### Computed density and volume per atom for crystals of three elements

In VASP, with PBE, the density and volume per atom were calculated for 19 crystals of three elements, and the table reports the results. The column of mean atomic mass needs no calculation, since it follows from the formula. Usually, PBE overestimates volumes slightly, and the densities are then slightly lower than measured.

```
crystal            density (g/cm³)  mean atomic mass (u)  volume per atom (Å³)
K4CuPb (F-43m)                 2.8                    71                 42.23
In3BiSb2 (Imm2)                5.8                   133                 37.72
Si2BiTe2 (I4/mmm)              5.6                   104                 30.72
Ge2Sb3Se (I4/mmm)              5.8                    98                 28.35
ZnBe2Se3 (P4/mmm)              3.3                    53                 26.60
Be3CdTe4 (Pmn2_1)              5.3                    81                 25.56
Na3GaC (P6_3/mmc)              2.0                    30                 24.99
LiHf3Si (Pm-3m)                7.8                   114                 24.24
LuNb2Br3 (P6/mmm)              7.1                   100                 23.26
Sn2PbO3 (Pmmn)                 6.9                    82                 19.69
NbTeS4 (I422)                  5.1                    58                 18.84
In2Ni3Se2 (R-3m)               7.5                    81                 17.74
ZnGeO2 (P4/mmm)                4.3                    43                 16.23
MgSi4O8 (P-6m2)                2.1                    20                 16.23
Be4B2Se (P6/mmm)               2.1                    20                 15.16
ScTi3N3 (P4/mmm)               4.8                    33                 11.41
Ge3SnO8 (Cmmm)                 6.2                    39                 10.44
Si3B2C2 (R-3m)                 3.1                    19                  9.88
MnCo2N2 (P-3m1)                7.6                    40                  8.77
```

The volume per atom ranges from 8.77 Å³ for MnCo2N2 to 42.23 Å³ for K4CuPb. Crystals with a higher mean atomic mass mostly have a larger volume per atom as well. Compare LiHf3Si and K4CuPb. Although the mean atomic mass of LiHf3Si is higher (114 u against 71 u), its volume per atom (24.24 Å³) is smaller than the 42.23 Å³ of K4CuPb. A further case runs counter to this pattern. Of the two, Sn2PbO3 has the higher mean atomic mass (82 u, against 53 u for ZnBe2Se3), and still its volume per atom is smaller, with 19.69 Å³ compared with 26.60 Å³.